Table of effective electron masses for crystals that contain silicon

The table lists effective electron masses for 16 crystals that contain silicon, calculated at the PBEsol level with SIESTA 5.4.2. The geometries were relaxed with PBE prior to these calculations. The formula alone fixes the mean atomic mass, so this column is not a computed result.

| crystal | structure | electron mass (mₑ) | mean atomic mass (u) |
|---|---|---|---|
| ZnSiH6 | Imma | 0.363 | 12 |
| Si2N2O | Cmc2_1 | 0.600 | 20 |
| Si3SnO8 | C2 | 0.833 | 28 |
| MgZn3Si4N8 | R-3m | 0.415 | 28 |
| ZnSiO3 | R32 | 0.320 | 28 |
| Si2SnO6 | C222 | 0.655 | 30 |
| Mg2SiSnN4 | C2 | 0.246 | 31 |
| Ge2SiN4 | Cc | 0.296 | 33 |
| MgHfSi2O7 | C2 | 0.629 | 34 |
| SnSiO4 | R-3m | 0.565 | 35 |
| ZrSiC2 | P3m1 | 0.918 | 36 |
| Zr2SiSnO8 | I-4m2 | 0.727 | 38 |
| SiSnC2 | P3m1 | 0.384 | 43 |
| Hf2Si4SnPbO16 | Imm2 | 0.344 | 44 |
| Cs4Na3LiSi2O8 | P1 | 0.401 | 44 |
| HfSiC2 | P6_3mc | 0.513 | 58 |

The table gives no sign of a systematic relation between mean atomic mass and effective electron mass. Among these crystals, the largest effective electron mass belongs to ZrSiC2 and the smallest effective electron mass to Mg2SiSnN4. Averaged over the 3 crystals that contain zinc, the effective electron mass is 0.366 mₑ, compared with 0.547 mₑ for the rest.